Results for films with (11-20) faces: surface energy, ionisation energy and band gap

For 12 films with (11-20) faces, the surface energy, ionisation energy and band gap were computed at the r2SCAN level in VASP 6.6.1 and are listed here.

```
crystal            crystal structure    film  surface energy (J/m²)  ionisation energy (eV)  band gap (eV)
NaInSe2(11-20)                  R-3m   4.0 Å                   0.26                   5.823           2.69
MgGeSb2(11-20)                  P3m1   4.4 Å                   0.30                   5.303           1.01
CdPbSeS(11-20)                  P3m1   8.1 Å                   0.33                   5.589           1.75
MgCdSe2(11-20)                   R3m   8.6 Å                   0.44                   6.293           2.47
InAlSb2(11-20)                  P3m1   6.7 Å                   0.49                   5.192           0.76
Mg2Zn2SeS3(11-20)               P3m1   7.9 Å                   0.53                   6.229           3.17
Al3Ga2Sb5(11-20)                 R3m   6.5 Å                   0.64                   5.006           0.26
MgBe2As2(11-20)                P-3m1  11.3 Å                   0.77                   4.756           1.16
SrAlSnH(11-20)                  P3m1   4.5 Å                   0.78                   3.852           0.52
GeC5(11-20)                     P3m1   8.3 Å                   0.81                   5.040           0.63
CaCd2P2(11-20)                 P-3m1   8.5 Å                   0.84                   4.473           1.09
AlBPN(11-20)                    P3m1   4.7 Å                   1.51                   5.561           1.75
```

- Mg2Zn2SeS3(11-20) came out with the largest band gap, 3.17 eV, while Al3Ga2Sb5(11-20) had the smallest band gap, 0.26 eV.
- There was a general trend in the table for the band gap to be larger when the ionisation energy was higher.
- The trend did not hold for InAlSb2(11-20) and MgBe2As2(11-20): InAlSb2(11-20) had the higher ionisation energy (5.192 eV, against 4.756 eV for MgBe2As2(11-20)), but its band gap, 0.76 eV, was smaller than that of MgBe2As2(11-20), 1.16 eV.
- Taking only the 4 crystals that contain selenium gave a mean band gap of 2.52 eV. The other crystals averaged 0.90 eV.